The table lists gap between filled and empty levels, maximum shift of a host atom and outward shift of the neighbours for 8 selenium vacancies, all calculated with PBE in VASP.

```
crystal,crystal structure,defect,gap between filled and empty levels (eV),max. shift of a host atom (Å),mean outward shift of neighbours (Å)
Zn3Cd3Se2S4,P3m1,"Se vacancy (next to 3 Cd and 1 Zn), cell of 35 atoms",1.15,0.6,-0.34
Cs2Se5,P2_12_12_1,"Se vacancy (site 5 of 5), cell of 27 atoms",1.05,1.2,-0.99
Cd4Se3S,P-43m,"Se vacancy, cell of 31 atoms",1.04,0.7,-0.15
Y2Se3,–,"Se vacancy (6-fold site), sheet, cell of 34 atoms",0.80,0.1,0.00
MgPbTeSe,R3m,"Se vacancy, cell of 27 atoms",0.68,0.4,0.37
Cd2TeSe,P3m1,"Se vacancy (site 1 of 3), cell of 35 atoms",0.63,1.0,0.04
Zn2Cd3HgSe6,P3m1,"Se vacancy (site 3 of 6), cell of 35 atoms",0.13,1.7,0.07
Mg4ZnSe5,I4/m,"Se vacancy (next to 4 Mg and 2 Zn), cell of 29 atoms",0.02,0.3,0.31
```

- On the whole, the crystals with a larger gap between filled and empty levels are those with a smaller outward shift of the neighbours, with some exceptions.
- Compare the Se vacancy in MgPbTeSe with the Se vacancy in Zn2Cd3HgSe6: the Se vacancy in MgPbTeSe has the larger gap between filled and empty levels, 0.68 eV against 0.13 eV, and still its outward shift of the neighbours (0.37 Å) is larger than that of the Se vacancy in Zn2Cd3HgSe6 (0.07 Å).
- The 3 crystals that contain zinc have a mean gap between filled and empty levels of 0.43 eV, the others one of 0.84 eV.
- The Se vacancy in Cs2Se5 and the Se vacancy in Cd4Se3S have nearly the same gap between filled and empty levels, 1.05 eV and 1.04 eV, yet clearly different values of outward shift of the neighbours: -0.99 Å and -0.15 Å.
- Looking at the gap between filled and empty levels alone, the range runs from 0.02 eV for the Se vacancy in Mg4ZnSe5 to 1.15 eV for the Se vacancy in Zn3Cd3Se2S4.